### Computed formation energy, mean nearest-neighbour distance and density for a set of crystals that contain iron

Using VASP 6.6.1 with PBE, I calculated the formation energy, mean nearest-neighbour distance and density of 19 crystals that contain iron, and these are the values. The mean atomic mass is not a calculated result but follows from the formula. These calculations do not show whether all of these crystals can be made, and some of them exist only on paper.

```
crystal,formation energy (eV/atom),mean nearest-neighbour distance (Å),density (g/cm³),mean atomic mass (u)
Be12Fe (I4/mmm),-0.04,2.1243,2.6,12.6
FeSi3 (Fm-3m),0.28,2.5245,4.7,35.0
Al2Fe (I4/mmm),-0.37,2.4906,4.8,36.6
SrCaFe2O6 (P4/mmm),-1.98,2.0575,5.0,33.5
FeSi (rock salt),0.25,2.3554,5.3,42.0
GaInFe2O6 (P-3m1),-1.36,2.0016,5.7,39.2
Fe3TeO6 (R3),-1.07,2.0084,5.7,39.1
Fe2NiNO (I4mm),-0.25,1.9385,6.5,40.1
FeCo3Si3Ge (R3),-0.46,2.3219,7.1,48.7
FeAs (NiAs type),-0.13,2.4380,7.7,65.4
MnFe2Ni (P2/m),0.10,2.4682,8.6,56.3
AlFeBi2O6 (P4/mmm),-1.52,2.0582,8.9,59.7
MnFeNi9Pd (P4mm),-0.06,2.5055,8.9,62.1
Fe7Co3NiPd3 (P4mm),-0.03,2.5358,9.0,67.5
Fe5CoRh4 (P4/m),-0.03,2.5413,9.5,75.0
MnFePd6 (P4/mmm),-0.17,2.7431,10.5,93.7
Fe2CoPt (Pmmm),-0.09,2.5427,11.9,91.4
FeNi2Pt (P3m1),0.00,2.5297,12.1,92.1
Fe2Co5NiPt8 (I-42m),-0.08,2.6082,15.5,126.6
```

- MnFePd6 has the largest mean nearest-neighbour distance in the table (2.7431 Å), and Fe2NiNO has the smallest mean nearest-neighbour distance (1.9385 Å).
- As a tendency, I see a higher mean atomic mass in the crystals whose mean nearest-neighbour distance is larger.
- An exception to this tendency: FeSi3 has a mean nearest-neighbour distance of 2.5245 Å, above the 2.0582 Å of AlFeBi2O6, but its mean atomic mass (35.0 u) is lower than that of AlFeBi2O6 (59.7 u).
- Be12Fe likewise does not follow the tendency when compared with Fe2NiNO. Its mean nearest-neighbour distance is larger (2.1243 Å versus 1.9385 Å), but its mean atomic mass is lower (12.6 u versus 40.1 u).
- FeSi3 and FeNi2Pt have nearly the same mean nearest-neighbour distance (2.5245 Å and 2.5297 Å) but clearly different mean atomic masses (35.0 u and 92.1 u).